Crystals that contain titanium: density and volume per atom

Listed below are 9 crystals that contain titanium with their density and volume per atom, as obtained from MACE-MPA-0 calculations in MACE.

\begin{tabular}{lrrr}
\hline
crystal & structure & density (g/cm³) & volume per atom (Å³) \\
\hline
BaSr2Ti3O9 & Cmmm & 5.297 & 12.54 \\
TiAl3Co2 & P-3m1 & 4.990 & 13.68 \\
Ti3Ni3SiGe2 & P-6 & 6.607 & 13.77 \\
Ti2VMn2Zn3 & Amm2 & 6.560 & 14.32 \\
Ti3NbSi8 & Pmm2 & 4.413 & 14.46 \\
Ti2SnC & P6\_3/mmc & 6.250 & 15.04 \\
TiZn2Pd & P4/mmm & 7.836 & 15.10 \\
ZrTi2NbSi4 & Pm & 5.170 & 15.75 \\
Ti2Ru & antifluorite & 6.095 & 17.87 \\
\hline
\end{tabular}

Of all entries, Ti2Ru has the largest volume per atom, at 17.87 Å³, and BaSr2Ti3O9 the smallest, at 12.54 Å³. In this table, the volume per atom does not follow the density in any clear way. The relation used for density is the mean atomic mass divided by the volume per atom. For masses in u and volumes in Å³, a factor of 1.6605 is applied to express the result in g/cm³.